We calculate the formation energy, volume per atom and density of 7 crystals that contain phosphorus with PBEsol in VASP and collect the values in the table below. The formula alone fixes the mean atomic mass, so it is not a calculated result.

| crystal | formation energy (eV/atom) | mean atomic mass (u) | volume per atom (Å³) | density (g/cm³) |
|---|---|---|---|---|
| GaIn3P4 (I422) | 0.250 | 67.3 | 19.35 | 5.8 |
| TlSiP (R3m) | 0.191 | 87.8 | 24.36 | 6.0 |
| Cd2Ge2Bi3P (C2) | 0.135 | 128.5 | 30.59 | 7.0 |
| Li4Fe4As3P (Amm2) | −0.538 | 42.2 | 13.79 | 5.1 |
| Ti4NiP (P4/mcc) | −0.666 | 46.9 | 14.29 | 5.4 |
| Al2PN (R3m) | −0.696 | 24.7 | 14.96 | 2.7 |
| SrCo2P2 (I4/mmm) | −0.906 | 53.5 | 15.89 | 5.6 |

A higher density tends to go with a larger volume per atom. Compare Li4Fe4As3P with Al2PN: Li4Fe4As3P has the higher density (5.1 g/cm³ versus 2.7 g/cm³) but the smaller volume per atom (13.79 Å³ versus 14.96 Å³). We obtain the density as mean atomic mass over volume per atom. For a mass in u and a volume in Å³, the factor 1.6605 converts the result to g/cm³. Li4Fe4As3P shows the smallest volume per atom, 13.79 Å³, and Cd2Ge2Bi3P the largest, 30.59 Å³.